Table of density of states near the Fermi level and work function for films with (100) faces that contain tungsten

The following table gives the density of states near the Fermi level and work function for 15 films with (100) faces that contain tungsten. The values are results of r2SCAN calculations run in VASP 6.6.1. The crystal structures had been relaxed with PBE beforehand.

```json
[
  {"crystal": "TiW2(100)", "crystal structure": "C2/m", "film": "7.8 Å", "DOS within 0.2 eV of the Fermi level (states/eV per atom)": 1.06, "work function (eV)": 3.70},
  {"crystal": "TaW(100)", "crystal structure": "Cmmm", "film": "4.9 Å", "DOS within 0.2 eV of the Fermi level (states/eV per atom)": 1.23, "work function (eV)": 3.68},
  {"crystal": "Nb3W3Se2O10(100)", "crystal structure": "–", "film": "11 Å, Se at the surface", "DOS within 0.2 eV of the Fermi level (states/eV per atom)": 0.51, "work function (eV)": 4.69},
  {"crystal": "W3Mo2(100)", "crystal structure": "C2/m", "film": "19.5 Å", "DOS within 0.2 eV of the Fermi level (states/eV per atom)": 0.63, "work function (eV)": 4.36},
  {"crystal": "RuWN(100)", "crystal structure": "P4/nmm", "film": "7.1 Å", "DOS within 0.2 eV of the Fermi level (states/eV per atom)": 0.60, "work function (eV)": 4.59},
  {"crystal": "Nb3W3S2O10(100)", "crystal structure": "–", "film": "11 Å, S at the surface", "DOS within 0.2 eV of the Fermi level (states/eV per atom)": 0.50, "work function (eV)": 5.04},
  {"crystal": "W2Mo(100)", "crystal structure": "C2/m", "film": "19.1 Å", "DOS within 0.2 eV of the Fermi level (states/eV per atom)": 0.72, "work function (eV)": 3.98},
  {"crystal": "W3Si4Ge2(100)", "crystal structure": "Fmm2", "film": "6.9 Å", "DOS within 0.2 eV of the Fermi level (states/eV per atom)": 0.56, "work function (eV)": 4.36},
  {"crystal": "IrWO4(100)", "crystal structure": "Cmmm", "film": "9.9 Å", "DOS within 0.2 eV of the Fermi level (states/eV per atom)": 0.60, "work function (eV)": 5.73},
  {"crystal": "NbWO4(100)", "crystal structure": "Cmmm", "film": "3.5 Å", "DOS within 0.2 eV of the Fermi level (states/eV per atom)": 0.54, "work function (eV)": 6.13},
  {"crystal": "WMo6(100)", "crystal structure": "C2/m", "film": "9.0 Å", "DOS within 0.2 eV of the Fermi level (states/eV per atom)": 0.74, "work function (eV)": 3.98},
  {"crystal": "TiWO4(100)", "crystal structure": "I-4m2", "film": "5.9 Å", "DOS within 0.2 eV of the Fermi level (states/eV per atom)": 0.47, "work function (eV)": 4.52},
  {"crystal": "WSiGe(100)", "crystal structure": "Cmmm", "film": "4.7 Å", "DOS within 0.2 eV of the Fermi level (states/eV per atom)": 0.63, "work function (eV)": 4.87},
  {"crystal": "NbW2(100)", "crystal structure": "Fmmm", "film": "4.8 Å", "DOS within 0.2 eV of the Fermi level (states/eV per atom)": 1.27, "work function (eV)": 3.89},
  {"crystal": "VWN2(100)", "crystal structure": "Imm2", "film": "8.5 Å", "DOS within 0.2 eV of the Fermi level (states/eV per atom)": 0.38, "work function (eV)": 4.61}
]
```

Among the entries, NbWO4(100) has the largest work function, at 6.13 eV, and TaW(100) has the smallest work function, at 3.68 eV. Crystals with a higher density of states near the Fermi level tend to have a smaller work function, although the relation is not strict. Against this tendency, IrWO4(100) has a higher density of states near the Fermi level than TiWO4(100) (0.60 states/eV per atom and 0.47 states/eV per atom) but a larger work function (5.73 eV and 4.52 eV).